Calculations with SCAN in VASP were carried out for 15 crystals of space group P3m1, and the resulting minimum direct gaps are tabulated below. Before the values were computed, the structures were relaxed with r2SCAN. No calculation is needed for the mean atomic mass, which is determined by the formula of each crystal.

| crystal | minimum direct gap (eV) | mean atomic mass (u) |
|---|---|---|
| Si5Ge3 | 0.90 | 45 |
| Si2GeSnO8 | 3.23 | 31 |
| MgZnO2 | 2.24 | 30 |
| Cd2HgS3 | 0.62 | 87 |
| Zn3Te2Se | 0.88 | 88 |
| AlGa2Sb3 | 0.28 | 89 |
| HfSi2GeO8 | 4.73 | 36 |
| GaAlN2 | 3.30 | 31 |
| Ga3AlAs4 | 0.86 | 67 |
| TiSi2GeO8 | 5.05 | 25 |
| Zn2CdO3 | 0.30 | 49 |
| LaScO3 | 3.03 | 46 |
| ZrSi2GeO8 | 4.74 | 29 |
| SiC | 3.34 | 20 |
| Mg3Te2Se | 2.42 | 68 |

The minimum direct gap and the mean atomic mass are seen to move in opposite directions in most cases, so that crystals with a larger minimum direct gap tend to show a lower mean atomic mass. The trend does not hold for Zn3Te2Se and Zn2CdO3: although Zn3Te2Se has the larger minimum direct gap of the two (0.88 eV against 0.30 eV), its mean atomic mass of 88 u is higher than the 49 u of Zn2CdO3. Likewise, the tendency is not followed by HfSi2GeO8 and MgZnO2. For HfSi2GeO8, a minimum direct gap of 4.73 eV is found, against 2.24 eV for MgZnO2, while the mean atomic mass of HfSi2GeO8 (36 u) is higher than that of MgZnO2 (30 u). The minimum direct gap ranges from 0.28 eV for AlGa2Sb3 to 5.05 eV for TiSi2GeO8. Along TiSi2GeO8 5.05 eV, ZrSi2GeO8 4.74 eV, HfSi2GeO8 4.73 eV, where one element moves down its group while the rest is kept fixed, the minimum direct gap decreases steadily.